## Calculated change in volume per atom and distance to the site's neighbours of point defects in crystals that contain bismuth

This table shows the change in volume per atom and distance to the site's neighbours of 9 point defects in crystals that contain bismuth. None of the values is measured: all were calculated in CP2K with rev-vdW-DF2.

```
crystal,crystal structure,defect,change in volume (%),mean distance to neighbours (Å)
Pb2Bi2Te5,P-3m1,"Al-doped, cell of 36 atoms",-0.6,2.6582
BiSbTe3,P3m1,11.1% As,-4.2,3.0601
Ru2BiAsO6,R3,"P-doped, cell of 40 atoms",0.7,1.7626
Bi,R-3m,"Ni-doped, cell of 32 atoms",-3.9,2.9016
SnBiSbTe4,R3m,"Zr-doped, cell of 28 atoms",-0.6,2.9693
Bi2S2O,P4/nmm,12.5% Te,5.4,3.0446
Ge2BiSbTe5,R3m,20% As,-5.7,2.8007
BiSI,Pnma,"Pb-doped, cell of 24 atoms",-0.2,2.8895
Bi3TeSe2,P3m1,8.33% Cl,0.4,3.0437
```

The distance to the site's neighbours of BiSbTe3 with 11.1% As, 3.0601 Å, is the largest in the table, while that of P-doped Ru2BiAsO6, 1.7626 Å, is the smallest. The distance to the site's neighbours and the change in volume per atom seem to vary independently of each other in this table.